Table of maximum atomic spin moments for crystals of space group P4/mmm

The table lists the maximum atomic spin moments of 10 crystals of space group P4/mmm, calculated with PBEsol in FLEUR MaX-R8.1. The crystal structures were relaxed beforehand with r2SCAN. The mean atomic mass is not a calculated result. It follows from the formula.

| crystal | max. spin moment of an atom (μB) | mean atomic mass (u) |
|---|---|---|
| Al2CoRh | 0.244 | 53.95 |
| Al6CoNi4Pt | 0.248 | 54.22 |
| NbCo2Ni | 0.422 | 67.37 |
| Al4CoPtRh2 | 0.478 | 70.97 |
| Mn2TeSe | 4.243 | 79.11 |
| Ga2CoIr | 0.402 | 97.65 |
| NbCo2Pt | 0.508 | 101.46 |
| Mn2Pd5Pt | 3.831 | 104.63 |
| MnFe2PdPt2 | 3.690 | 110.53 |
| MnIr | 2.516 | 123.58 |

- As a rule, a higher mean atomic mass goes with a larger maximum atomic spin moment, though not in every case.
- The tendency fails for MnIr and Mn2TeSe. Although MnIr has the higher mean atomic mass (123.58 u against 79.11 u), its maximum atomic spin moment is smaller (2.516 μB against 4.243 μB).
- The 4 crystals that contain manganese have a mean maximum atomic spin moment of 3.570 μB, the others one of 0.384 μB.